**Computed lattice parameter a and density for a set of crystals with the rock-salt structure**

Listed below are 6 crystals with the rock-salt structure together with their lattice parameter a and density, as calculated with revPBE+D4 in the unnamed plane-wave code. It should be kept in mind that the mean atomic mass follows from the formula alone and is not a computed result.

| crystal | mean atomic mass (u) | a (Å) | density (g/cm³) |
|---|---|---|---|
| SnSe | 98.84 | 5.95 | 6.22 |
| SnS | 75.38 | 5.76 | 5.25 |
| MnSe | 66.95 | 5.29 | 6.01 |
| MnS | 43.50 | 4.93 | 4.82 |
| FeO | 35.92 | 4.29 | 6.06 |
| CoO | 37.47 | 4.23 | 6.58 |

On the whole, the lattice parameter a is larger in crystals whose mean atomic mass is higher, although not in every case. A counterexample is provided by CoO and FeO. With a mean atomic mass of 37.47 u, CoO lies above FeO at 35.92 u, but its lattice parameter a, at 4.23 Å, is smaller than the 4.29 Å found for FeO. The lattice parameter a spans a range from 4.23 Å for CoO to 5.95 Å for SnSe.